### Survey of maximum atomic spin moment and maximum gap near the Fermi level across point defects in crystals that contain lead

The 9 point defects in crystals that contain lead considered here were each calculated with r2SCAN, using VASP, and their maximum atomic spin moment and maximum gap near the Fermi level are collected in the table. The geometries were taken from an earlier relaxation with PBE.

\begin{tabular}{lrrrr}
\hline
crystal & crystal structure & defect & max. spin moment of an atom (μB) & max. gap near the Fermi level (eV) \\
\hline
PbS & rock salt & S vacancy, cell of 31 atoms & 0.00 & 0.202 \\
PbSe & rock salt & Pb vacancy, cell of 31 atoms & 0.00 & 0.697 \\
SrTi2PbO6 & P4mm & 25\% Bi & 0.20 & 0.698 \\
SnPb2O4 & P4\_2/mbc & Bi-doped, cell of 28 atoms & 0.13 & 1.289 \\
Ba2SnPbO6 & C2/m & Ba vacancy, cell of 29 atoms & 0.17 & 1.325 \\
WMoPb2O8 & I-4 & In-doped, cell of 24 atoms & 0.44 & 1.488 \\
PbICl & Pnma & Te-doped, cell of 24 atoms & 0.37 & 2.159 \\
ZrTiPb2O6 & Pmm2 & 25\% Bi & 0.44 & 2.679 \\
Ca3PbF8 & Pm-3m & F vacancy, cell of 23 atoms & 0.41 & 3.607 \\
\hline
\end{tabular}

Of all entries, the F vacancy in Ca3PbF8 has the largest maximum gap near the Fermi level and the S vacancy in PbS the smallest maximum gap near the Fermi level, at 3.607 eV and 0.202 eV respectively. In the majority of cases, the crystals of larger maximum atomic spin moment are also those of larger maximum gap near the Fermi level. An exception is In-doped WMoPb2O8. Its maximum atomic spin moment (0.44 μB) is larger than that of the F vacancy in Ca3PbF8 (0.41 μB), yet its maximum gap near the Fermi level, 1.488 eV, is smaller than the 3.607 eV of the F vacancy in Ca3PbF8.